Table of mean nearest-neighbour distance and formation energy for crystals that contain scandium

For 8 crystals that contain scandium, the mean nearest-neighbour distance and formation energy were calculated with PBEsol using VASP. The values are given below. The column with the mean atomic mass is derived from the formula, not from the calculated results. These results say nothing about whether all the crystals can be produced. Some of them are purely hypothetical.

| crystal | structure | mean atomic mass (u) | mean nearest-neighbour distance (Å) | formation energy (eV/atom) |
|---|---|---|---|---|
| ScInCu2O4 | P-3m1 | 43.9 | 1.90 | −1.81 |
| ScAl2InO6 | R32 | 31.0 | 1.96 | −2.81 |
| ScFeSb2O6 | R3m | 44.0 | 1.98 | −1.84 |
| ScAlIn2O6 | Cm | 39.8 | 1.98 | −2.39 |
| Sc5AlN6 | P31m | 28.0 | 2.05 | −1.82 |
| La2ScNiO6 | P4/mmm | 47.7 | 2.07 | −2.86 |
| KScHf2O6 | Amm2 | 53.7 | 2.08 | −3.22 |
| Sc2GaBiN4 | C2/m | 53.1 | 2.20 | −0.74 |

When formation energy is compared with mean atomic mass, no clear pattern is found for these crystals. Similar formation energy does not mean similar mean atomic mass here: ScInCu2O4 and Sc5AlN6 are at −1.81 eV/atom and −1.82 eV/atom in formation energy, but at 43.9 u and 28.0 u in mean atomic mass. The lowest formation energy is obtained for KScHf2O6 (−3.22 eV/atom) and the highest formation energy for Sc2GaBiN4 (−0.74 eV/atom).